Calculated formation energy, volume per atom, density and density of states near the Fermi level across crystals of space group P4/nmm

Calculations with PBE in Quantum ESPRESSO supply the formation energy, volume per atom, density and density of states near the Fermi level of the 14 crystals of space group P4/nmm gathered in the following table.

```
crystal   formation energy (eV/atom)  volume per atom (Å³)  density (g/cm³)  DOS within 0.2 eV of the Fermi level (states/eV per atom)
NiPdGe                       -0.4523                  13.9             9.48                                                       0.18
Be2CdGe2                      0.2660                  15.9             5.75                                                       0.20
ScAgC2                        0.1595                  13.0             5.65                                                       0.22
PdSi                         -0.4875                  14.5             7.69                                                       0.25
ScAuC2                        0.2503                  13.4             8.23                                                       0.34
NbAlN                        -0.5791                  13.2             5.61                                                       0.38
ScPdC2                       -0.1176                  12.2             5.95                                                       0.39
SrPd2Sb2                     -0.7573                  24.0             7.52                                                       0.48
LiFeP                        -0.6630                  13.3             3.90                                                       0.51
VAlN                         -0.6066                  11.4             4.45                                                       0.57
HfCd                         -0.0872                  21.8            11.07                                                       0.58
TaPtGe                       -0.3086                  17.4            14.30                                                       0.67
TaPdGe                       -0.2091                  17.2            11.60                                                       0.68
NiMo                          0.0758                  13.4             9.59                                                       1.26
```

A higher density is, for the most part, accompanied by a larger volume per atom. Against this tendency, NiMo has a higher density than SrPd2Sb2 (9.59 g/cm³ against 7.52 g/cm³) but a smaller volume per atom (13.4 Å³ against 24.0 Å³). For a crystal, the density follows from the mean atomic mass divided by the volume per atom. Taking u and Å³ as units, the factor 1.6605 gives the value in g/cm³. For the 4 crystals that contain germanium, the density averages 10.28 g/cm³, whereas the other crystals average 6.97 g/cm³. Across the table, the density is highest for TaPtGe (14.30 g/cm³) and lowest for LiFeP (3.90 g/cm³).

Densities from PBE are usually slightly too low, because the volumes it gives are slightly larger than measured.